**Maximum gap near the Fermi level and defect formation energy of point defects in crystals that contain selenium**

We calculated the maximum gap near the Fermi level and defect formation energy of 14 point defects in crystals that contain selenium with PBEsol, using GPAW 26.7.0. The table collects the results.

| crystal | crystal structure | defect | max. gap near the Fermi level (eV) | defect formation energy (eV) |
|---|---|---|---|---|
| Si4SeN4O | Cm | N interstitial, cell of 31 atoms | 1.90 | 3.978 |
| Zn6TeSeS4 | P3m1 | S vacancy (site 2 of 4), cell of 35 atoms | 0.25 | 3.754 |
| ZrSe2 | Pca2_1 | Zr vacancy, cell of 23 atoms | 0.37 | 2.037 |
| CdHgSeS | R3m | Cd interstitial, cell of 29 atoms | 0.47 | 1.536 |
| GaSe | – | Se vacancy (site 2 of 3), sheet, cell of 35 atoms | 1.29 | 1.534 |
| Bi3SbSe6 | – | Se vacancy (site 1 of 6), sheet, cell of 19 atoms | 0.40 | 1.454 |
| Bi4P2Te5Se | P3m1 | Bi vacancy (site 2 of 4), cell of 35 atoms | 0.23 | 1.389 |
| GeSe2 | Fdd2 | Ge vacancy (site 2 of 2), cell of 35 atoms | 1.27 | 0.994 |
| Cd2TeSe | P-4m2 | Se interstitial, +2% biaxial strain in the (001) plane, cell of 33 atoms | 0.57 | 0.783 |
| Ga2CuAgSe4 | I-4 | Ag vacancy, cell of 31 atoms | 0.31 | 0.476 |
| Ge2SeS | Cm | S-on-Se antisite, cell of 36 atoms | 0.26 | -0.072 |
| Sb4Se5S | – | S-on-Se antisite (site 1 of 3), sheet, cell of 20 atoms | 0.43 | -0.098 |
| Sn4Se3S5 | Cm | S-on-Se antisite (site 2 of 2), cell of 24 atoms | 0.56 | -0.167 |
| LaLuSc2Se6 | P3m1 | La-on-Sc antisite (site 2 of 2), cell of 30 atoms | 0.81 | -1.064 |

No clear link between the defect formation energy and the maximum gap near the Fermi level shows up in these rows. The maximum gap near the Fermi level ranges from 0.23 eV for the Bi vacancy in Bi4P2Te5Se up to 1.90 eV for the N interstitial in Si4SeN4O. The Cd interstitial in CdHgSeS (defect formation energy 1.536 eV) and the Se vacancy in GaSe (defect formation energy 1.534 eV) are nearly level in defect formation energy. In maximum gap near the Fermi level they differ clearly, 0.47 eV against 1.29 eV.

The energies are for neutral defects, and the reference for added or removed atoms is the pure elements.